Computed density of states near the Fermi level, volume per atom and density of selected crystals of space group R3m

Below are the density of states near the Fermi level, volume per atom and density of 18 crystals of space group R3m. They were calculated, not measured. The method was PBE, and the program was VASP.

| crystal | DOS within 0.2 eV of the Fermi level (states/eV per atom) | volume per atom (Å³) | density (g/cm³) |
|---|---|---|---|
| K2Ba3Sr3 | 1.4 | 62.7 | 2.493 |
| In2BiP | 0.2 | 32.9 | 5.929 |
| ZnSiSb2 | 0.2 | 28.6 | 4.883 |
| Ga2SbAs | 0.0 | 26.9 | 5.191 |
| ZnSiSbAs | 0.3 | 25.7 | 4.679 |
| Si5Ge2Pb | 0.1 | 23.5 | 4.360 |
| Hg3Pt2Sn | 0.5 | 23.0 | 13.343 |
| GaAuAsP | 0.4 | 22.6 | 6.856 |
| Al4SbAs2N | 0.1 | 21.6 | 3.790 |
| SrAg4TeC | 0.3 | 21.5 | 7.258 |
| Ni3PtSn4 | 0.4 | 17.9 | 9.825 |
| NiCu3Ag2Sn2 | 0.3 | 16.1 | 9.052 |
| TaMoN | 0.6 | 12.8 | 12.545 |
| Co2Cu2Pt | 1.0 | 12.6 | 11.602 |
| VWPC | 0.5 | 12.2 | 9.454 |
| Zr2NbMoC4 | 0.3 | 11.9 | 7.340 |
| ZrMoCN | 0.4 | 11.4 | 7.778 |
| Ta3VWC5 | 0.4 | 10.7 | 13.042 |

The table shows a tendency. A higher density usually comes with a smaller volume per atom. Compare Hg3Pt2Sn with Zr2NbMoC4. Hg3Pt2Sn has the higher density of the two, 13.343 g/cm³ against 7.340 g/cm³. Its volume per atom is still larger, 23.0 Å³ against 11.9 Å³. This pair is an exception. Comparison: Hg3Pt2Sn against Zr2NbMoC4. The volume per atom is larger for Hg3Pt2Sn. Its mean atomic mass is also larger, 185.1 u against 52.4 u. Density equals mean atomic mass divided by volume per atom. The mass difference is the reason Hg3Pt2Sn is denser. Taken together, the 3 crystals that contain molybdenum average 12.0 Å³ in volume per atom. The remaining crystals average 23.9 Å³. Sorted by volume per atom, the table starts with Ta3VWC5 at 10.7 Å³. It ends with K2Ba3Sr3 at 62.7 Å³.